Point defects in crystals that contain oxygen: maximum gap near the Fermi level and maximum atomic spin moment

For 10 point defects in crystals that contain oxygen, I computed the maximum gap near the Fermi level and maximum atomic spin moment with SIESTA 5.4.2 at the PBEsol+D3(BJ) level, and the results are collected in the following table. All structures had first been relaxed using r2SCAN.

| crystal | crystal structure | defect | max. gap near the Fermi level (eV) | max. spin moment of an atom (μB) |
|---|---|---|---|---|
| Al2O3 | R-3c | P-doped, cell of 40 atoms | 2.7 | 0.52 |
| ZnSiO3 | R32 | Si vacancy, cell of 39 atoms | 3.5 | 0.41 |
| Li2SiO3 | Cmc2_1 | Li-on-Si antisite, cell of 36 atoms | 4.5 | 1.12 |
| AlGa2InO6 | R3 | Cd-doped, cell of 40 atoms | 2.0 | 0.14 |
| GeSn3O8 | Pmmm | N-doped, cell of 24 atoms | 0.5 | 0.74 |
| Ga2O3 | Ia-3 | Ga vacancy (site 2 of 2), cell of 39 atoms | 2.4 | 0.32 |
| Na2H6SeSO10 | P1 | Pb-doped, cell of 40 atoms | 2.2 | 0.37 |
| SnO2 | – | 4.17% P, sheet | 1.7 | 0.60 |
| KAlSiO4 | P31c | Ga-doped, cell of 42 atoms | 4.4 | 0.19 |
| Lu4S5O | C2 | 20% As | 0.9 | 0.52 |

Of the crystals in the table, the Li-on-Si antisite in Li2SiO3 has the largest maximum atomic spin moment (1.12 μB) and Cd-doped AlGa2InO6 the smallest (0.14 μB). Sorting the crystals by maximum gap near the Fermi level does not bring their maximum atomic spin moments into any recognizable pattern. Taking the 3 crystals that contain aluminium as a group, I obtain a mean maximum atomic spin moment of 0.28 μB, against 0.58 μB for all other entries.